## Films with (0001) faces that contain lead: calculated mean nearest-neighbour distance, density of states near the Fermi level and work function

The table lists the mean nearest-neighbour distance, density of states near the Fermi level and work function of 8 films with (0001) faces that contain lead. All values were calculated with PBE in GPAW.

```json
[
  {"crystal": "Pb(0001)", "crystal structure": "hcp", "film": "17.9 Å", "mean nearest-neighbour distance (Å)": 3.4637, "DOS within 0.2 eV of the Fermi level (states/eV per atom)": 0.5, "work function (eV)": 3.77},
  {"crystal": "Cd2Pb3(0001)", "crystal structure": "–", "film": "15 Å, Cd at the surface", "mean nearest-neighbour distance (Å)": 3.4447, "DOS within 0.2 eV of the Fermi level (states/eV per atom)": 0.7, "work function (eV)": 4.11},
  {"crystal": "CdPb(0001)", "crystal structure": "–", "film": "12 Å, Cd at the surface", "mean nearest-neighbour distance (Å)": 3.4388, "DOS within 0.2 eV of the Fermi level (states/eV per atom)": 0.5, "work function (eV)": 3.74},
  {"crystal": "Sn2Pb3(0001)", "crystal structure": "–", "film": "15 Å, Sn at the surface", "mean nearest-neighbour distance (Å)": 3.3801, "DOS within 0.2 eV of the Fermi level (states/eV per atom)": 0.7, "work function (eV)": 3.96},
  {"crystal": "SnPb(0001)", "crystal structure": "–", "film": "12 Å, Sn at the surface", "mean nearest-neighbour distance (Å)": 3.3665, "DOS within 0.2 eV of the Fermi level (states/eV per atom)": 0.5, "work function (eV)": 4.07},
  {"crystal": "Ge2Pb3(0001)", "crystal structure": "–", "film": "15 Å, Ge at the surface", "mean nearest-neighbour distance (Å)": 3.1485, "DOS within 0.2 eV of the Fermi level (states/eV per atom)": 0.6, "work function (eV)": 4.42},
  {"crystal": "GePb(0001)", "crystal structure": "–", "film": "12 Å, Ge at the surface", "mean nearest-neighbour distance (Å)": 3.1131, "DOS within 0.2 eV of the Fermi level (states/eV per atom)": 0.4, "work function (eV)": 4.57},
  {"crystal": "WPb2(0001)", "crystal structure": "P6_222", "film": "10.2 Å", "mean nearest-neighbour distance (Å)": 2.8708, "DOS within 0.2 eV of the Fermi level (states/eV per atom)": 0.9, "work function (eV)": 4.16}
]
```

Knowing the mean nearest-neighbour distance of a crystal in this table says little about its density of states near the Fermi level. The density of states near the Fermi level ranges from 0.4 states/eV per atom for GePb(0001) to 0.9 states/eV per atom for WPb2(0001).